The table holds calculated Poisson's ratio, volume per atom and Young's modulus for 14 crystals that contain germanium. All runs used PBEsol in the unnamed code.

| crystal | structure | Poisson's ratio | volume per atom (Å³) | Young's modulus (GPa) |
|---|---|---|---|---|
| SrMgGe | P-6m2 | 0.2424 | 27.46 | 56 |
| Mg2GeSnAs3P | P1 | 0.3117 | 25.34 | 63 |
| GePb2C | P-4m2 | 0.3931 | 24.69 | 36 |
| Ge4TeSe3 | R3m | 0.2281 | 23.14 | 76 |
| SiGe11 | P3m1 | 0.2216 | 22.53 | 116 |
| GeSn2C | P6_3mc | 0.3086 | 21.79 | 83 |
| BeCu2GeTeSe3 | P1 | 0.2950 | 21.09 | 85 |
| Sr2CaGa3Ge3H3 | R3 | 0.1855 | 18.03 | 101 |
| ZrTiGe2 | P-6m2 | 0.3189 | 17.43 | 132 |
| WGeC2 | R3m | 0.3047 | 12.39 | 238 |
| GeC | P3m1 | 0.1779 | 11.88 | 359 |
| Ge2SnN4 | R3m | 0.2470 | 11.07 | 312 |
| SrGeO3 | cubic perovskite | 0.2124 | 11.00 | 311 |
| Mg2SiGeO6 | C2/m | 0.2892 | 8.68 | 243 |

SrMgGe has the largest volume per atom here (27.46 Å³), while Mg2SiGeO6 has the smallest (8.68 Å³). Where the Young's modulus is higher, the volume per atom is usually smaller. I note an exception in GeC and Mg2SiGeO6. The Young's modulus is 359 GPa for GeC and 243 GPa for Mg2SiGeO6, and the volume per atom is 11.88 Å³ and 8.68 Å³, so the volume per atom of GeC is larger.

Whether each crystal here can actually be made is beyond what these calculations show. Some exist only on paper.